## Results for crystals that contain indium: densities of states near the Fermi level

The following table holds densities of states near the Fermi level of 10 crystals that contain indium, as computed with PBEsol in Quantum ESPRESSO 7.5. The mean atomic mass is not a calculated result. It follows directly from the formula.

```json
[
  {"crystal": "LiIn2F6 (P321)", "DOS within 0.2 eV of the Fermi level (states/eV per atom)": 0.146, "mean atomic mass (u)": 39.0},
  {"crystal": "In2CuSnO6 (P-6m2)", "DOS within 0.2 eV of the Fermi level (states/eV per atom)": 0.239, "mean atomic mass (u)": 50.8},
  {"crystal": "Ga3InSbN3 (Cm)", "DOS within 0.2 eV of the Fermi level (states/eV per atom)": 0.175, "mean atomic mass (u)": 61.0},
  {"crystal": "ScInGeO (R-3m)", "DOS within 0.2 eV of the Fermi level (states/eV per atom)": 0.331, "mean atomic mass (u)": 62.1},
  {"crystal": "Al2In2As3P (R3m)", "DOS within 0.2 eV of the Fermi level (states/eV per atom)": 0.457, "mean atomic mass (u)": 67.4},
  {"crystal": "ScInGeSe4 (I-4m2)", "DOS within 0.2 eV of the Fermi level (states/eV per atom)": 0.216, "mean atomic mass (u)": 78.3},
  {"crystal": "In2SbP (R-3m)", "DOS within 0.2 eV of the Fermi level (states/eV per atom)": 0.468, "mean atomic mass (u)": 95.6},
  {"crystal": "GaInSb2 (Pmmn)", "DOS within 0.2 eV of the Fermi level (states/eV per atom)": 0.507, "mean atomic mass (u)": 107.0},
  {"crystal": "InSn (R-3m)", "DOS within 0.2 eV of the Fermi level (states/eV per atom)": 0.472, "mean atomic mass (u)": 116.8},
  {"crystal": "ZnInPt (Imma)", "DOS within 0.2 eV of the Fermi level (states/eV per atom)": 0.327, "mean atomic mass (u)": 125.1}
]
```

Among these crystals, GaInSb2 shows the highest density of states near the Fermi level (0.507 states/eV per atom), while LiIn2F6 shows the lowest (0.146 states/eV per atom). The table shows the mean atomic mass mostly following the density of states near the Fermi level: higher density of states near the Fermi level, higher mean atomic mass. Compare In2SbP with ZnInPt: the density of states near the Fermi level of In2SbP is higher (0.468 states/eV per atom against 0.327 states/eV per atom), and still its mean atomic mass is lower, at 95.6 u against 125.1 u. The density of states near the Fermi level hardly separates ScInGeO (0.331 states/eV per atom) from ZnInPt (0.327 states/eV per atom). The mean atomic mass does, with 62.1 u against 125.1 u.